Calculated values of mean nearest-neighbour distance and density: crystals of space group C2/m

Calculated mean nearest-neighbour distance and density are given below for 8 crystals of space group C2/m. All values were obtained with HSE12s using the unnamed plane-wave code.

| crystal | mean nearest-neighbour distance (Å) | density (g/cm³) |
|---|---|---|
| Al5Cu | 2.77 | 3.53 |
| Al5Ni | 2.68 | 3.65 |
| CaAu2Sn2 | 2.84 | 9.07 |
| GaWS4 | 2.32 | 5.50 |
| TiAl5 | 2.76 | 3.14 |
| AlWS4 | 2.31 | 4.97 |
| Al5Ag | 2.86 | 4.04 |
| CaCu2Sn2 | 2.70 | 6.21 |

The mean nearest-neighbour distance ranges from 2.31 Å for AlWS4 to 2.86 Å for Al5Ag. The density and the mean nearest-neighbour distance do not appear to be related in any consistent way here.